Mean nearest-neighbour distance and band gap across films that contain oxygen

Below are 11 films that contain oxygen. For each, mean nearest-neighbour distance and band gap were computed with optB88-vdW in SIESTA.

| crystal | crystal structure | film | mean nearest-neighbour distance (Å) | band gap (eV) |
|---|---|---|---|---|
| SrPdPbO3(001) | – | 13 Å, Pb at the surface | 2.20 | 0.0 |
| ZrO2(001) | I4_1/amd | 5.3 Å | 2.09 | 3.4 |
| Ca2CuO3(001) | Immm | 12.0 Å | 2.08 | 0.0 |
| HfO2(010) | P2_12_12 | 10.3 Å | 2.02 | 2.6 |
| Zn3CdO4(10-10) | – | 11 Å, Cd at the surface | 2.00 | 0.5 |
| Rh2O3(0001) | R-3c | 6.9 Å | 1.99 | 0.3 |
| RhO2(110) | rutile | 12.7 Å | 1.96 | 0.0 |
| Zn3NiO4(10-10) | – | 11 Å, Ni at the surface | 1.94 | 0.0 |
| CuAgO(100) | P4_322 | 8.8 Å | 1.94 | 0.0 |
| ZnO(10-10) | wurtzite | 8.5 Å | 1.93 | 1.3 |
| SiO2(100) | P4_2/mnm | 6.4 Å | 1.75 | 4.3 |

No crystal in the table exceeds SrPdPbO3(001) in mean nearest-neighbour distance, at 2.20 Å. None falls below SiO2(100), at 1.75 Å. Here the band gap of a crystal does not help to predict its mean nearest-neighbour distance.